# Bulk modulus and elastic constant C44 in a set of crystals that contain lithium

The table below lists the bulk modulus and elastic constant C44 of 7 crystals that contain lithium, as calculated with PW91 in VASP 6.6.1.

<table>
<tr><th>crystal</th><th>bulk modulus (GPa)</th><th>C44 (GPa)</th></tr>
<tr><td>Li3Cd (Fm-3m)</td><td>23.2</td><td>20.05</td></tr>
<tr><td>Li3AuO (Pm-3m)</td><td>52.4</td><td>41.51</td></tr>
<tr><td>Li3Zn (Fm-3m)</td><td>24.3</td><td>21.15</td></tr>
<tr><td>Na3LiBr4 (P-43m)</td><td>15.1</td><td>5.21</td></tr>
<tr><td>Na3LiI4 (P-43m)</td><td>11.8</td><td>3.64</td></tr>
<tr><td>Li3Au (Fm-3m)</td><td>34.5</td><td>26.58</td></tr>
<tr><td>Li3Ag (Fm-3m)</td><td>26.3</td><td>20.37</td></tr>
</table>

A tendency can be seen in the table: a higher elastic constant C44 mostly comes with a higher bulk modulus. Li3Zn and Li3Ag form an exception: with elastic constant C44 values of 21.15 GPa and 20.37 GPa, the bulk modulus of Li3Zn (24.3 GPa) is lower than that of Li3Ag (26.3 GPa).